Results for arsenic vacancies, defect formation energy, maximum shift of a host atom and outward shift of the neighbours

Here are defect formation energy, maximum shift of a host atom and outward shift of the neighbours for 12 arsenic vacancies. Every value was calculated with PBEsol, using GPAW.

| crystal | crystal structure | defect | defect formation energy (eV) | max. shift of a host atom (Å) | mean outward shift of neighbours (Å) |
|---|---|---|---|---|---|
| AlAs | Imm2 | As vacancy, −1.6% biaxial strain in the (110) plane, cell of 31 atoms | 2.87 | 0.4 | −0.33 |
| AlGa2InAs4 | P3m1 | As vacancy (next to 3 Ga and 1 In), cell of 31 atoms | 2.60 | 1.1 | −0.27 |
| Al2In2As3P | R3m | As vacancy (next to 4 In), cell of 31 atoms | 2.13 | 0.6 | −0.27 |
| AlInAs2 | P-4m2 | As vacancy, cell of 31 atoms | 3.13 | 0.6 | −0.21 |
| GaInAs2 | R3m | As vacancy (next to 3 Ga and 1 In), cell of 27 atoms | 2.88 | 1.0 | −0.18 |
| Ga6SbAs5 | Cm | As vacancy (site 1 of 5), cell of 23 atoms | 2.64 | 0.5 | −0.16 |
| Ga3AlAs4 | P3m1 | As vacancy (site 4 of 4), cell of 31 atoms | 2.97 | 0.4 | −0.16 |
| As | R-3m | As vacancy, cell of 31 atoms | 1.55 | 0.1 | −0.12 |
| Cu6Hg3As4S12 | R3 | As vacancy (site 2 of 2), cell of 24 atoms | 1.60 | 0.2 | −0.10 |
| YAs | rock salt | As vacancy, cell of 31 atoms | 0.09 | 0.1 | 0.05 |
| B2AsP | P-4m2 | As vacancy, cell of 31 atoms | 5.29 | 0.1 | 0.05 |
| BeGeAsP | R3m | As vacancy, cell of 27 atoms | 1.84 | 0.4 | 0.12 |

Of all entries, the As vacancy in BeGeAsP shows the largest outward shift of the neighbours, 0.12 Å, and the As vacancy in AlAs the smallest, −0.33 Å. There is a tendency for maximum shift of a host atom and outward shift of the neighbours to move in opposite directions: where the maximum shift of a host atom is larger, the outward shift of the neighbours is usually smaller. Against the tendency, the As vacancy in GaInAs2 and the As vacancy in AlAs stand the other way round in outward shift of the neighbours: the As vacancy in GaInAs2 has the larger maximum shift of a host atom (1.0 Å vs. 0.4 Å), but an outward shift of the neighbours of −0.18 Å, which is larger than −0.33 Å. For the 5 entries that contain aluminium, the mean outward shift of the neighbours comes to −0.25 Å. The remaining crystals average −0.05 Å.

Energies refer to neutral defects, with atoms exchanged with the pure elements.